## Results for point defects in crystals that contain niobium: change in volume per atom and density of states near the Fermi level

The table lists the change in volume per atom and density of states near the Fermi level of 9 point defects in crystals that contain niobium, calculated with PBE in GPAW 26.7.0.

```json
[
  {"crystal": "TaNb2CN2", "crystal structure": "Immm", "defect": "25% Hf", "change in volume (%)": 1.9, "DOS within 0.4 eV of the Fermi level (states/eV per atom)": 0.38},
  {"crystal": "NbWCN", "crystal structure": "Pmm2", "defect": "25% Bi", "change in volume (%)": 6.3, "DOS within 0.4 eV of the Fermi level (states/eV per atom)": 0.26},
  {"crystal": "Nb5Ge3", "crystal structure": "I4/mcm", "defect": "16.7% Bi", "change in volume (%)": 4.4, "DOS within 0.4 eV of the Fermi level (states/eV per atom)": 0.53},
  {"crystal": "NbCo3", "crystal structure": "P4/mmm", "defect": "16.7% Pt, −2% biaxial strain in the (001) plane", "change in volume (%)": 3.5, "DOS within 0.4 eV of the Fermi level (states/eV per atom)": 0.75},
  {"crystal": "Ta2NbSi6", "crystal structure": "C222", "defect": "Hf-doped, cell of 36 atoms", "change in volume (%)": 0.8, "DOS within 0.4 eV of the Fermi level (states/eV per atom)": 0.31},
  {"crystal": "NbMoSi2Ge2", "crystal structure": "Pm", "defect": "12.5% In", "change in volume (%)": 2.0, "DOS within 0.4 eV of the Fermi level (states/eV per atom)": 0.43},
  {"crystal": "LaNbInC", "crystal structure": "P6_3mc", "defect": "25% Al", "change in volume (%)": -1.5, "DOS within 0.4 eV of the Fermi level (states/eV per atom)": 0.66},
  {"crystal": "Ti3Nb3Al2C4", "crystal structure": "P-3m1", "defect": "11.1% Sc", "change in volume (%)": 0.9, "DOS within 0.4 eV of the Fermi level (states/eV per atom)": 0.35},
  {"crystal": "Nb2C", "crystal structure": "CdI2 type", "defect": "11.1% S", "change in volume (%)": 2.5, "DOS within 0.4 eV of the Fermi level (states/eV per atom)": 0.49}
]
```

The highest density of states near the Fermi level in the table belonged to NbCo3 with 16.7% Pt (0.75 states/eV per atom), the lowest to NbWCN with 25% Bi (0.26 states/eV per atom). Across the entries, the change in volume per atom and the density of states near the Fermi level varied without a clear pattern between them.